This table collects calculated entropy at 298 K, basal-plane thermal expansion coefficient at 300 K and maximum zone-centre phonon frequency without LO shift for 7 crystals of three elements, obtained with PBEsol as implemented in VASP 6.6.1.

| crystal | structure | entropy at 298 K (J/(K·mol of atoms)) | basal-plane thermal expansion coefficient at 300 K (×10⁻⁶/K) | max. phonon at Γ, no LO shift (cm⁻¹) |
|---|---|---|---|---|
| ZrHfN2 | P-6m2 | 18.8 | 5.39 | 656 |
| BeHgS2 | R3m | 29.9 | 9.83 | 588 |
| BaTiO3 | R3m | 21.5 | 7.67 | 519 |
| AlNiCu | P3m1 | 29.6 | 18.05 | 346 |
| In2SbP | P3m1 | 38.8 | 5.58 | 295 |
| HfSnSe | P4/nmm | 38.6 | 12.88 | 227 |
| LuTlSe2 | R-3m | 46.7 | 13.25 | 165 |

There is a tendency for the maximum zone-centre phonon frequency without LO shift to be lower where the entropy at 298 K is higher. This does not hold for BeHgS2 and BaTiO3. The entropy at 298 K of BeHgS2 is higher (29.9 J/(K·mol of atoms) against 21.5 J/(K·mol of atoms)), while its maximum zone-centre phonon frequency without LO shift is higher (588 cm⁻¹ against 519 cm⁻¹). BeHgS2 and AlNiCu have nearly the same entropy at 298 K (29.9 J/(K·mol of atoms) and 29.6 J/(K·mol of atoms)) but clearly different values of maximum zone-centre phonon frequency without LO shift (588 cm⁻¹ and 346 cm⁻¹).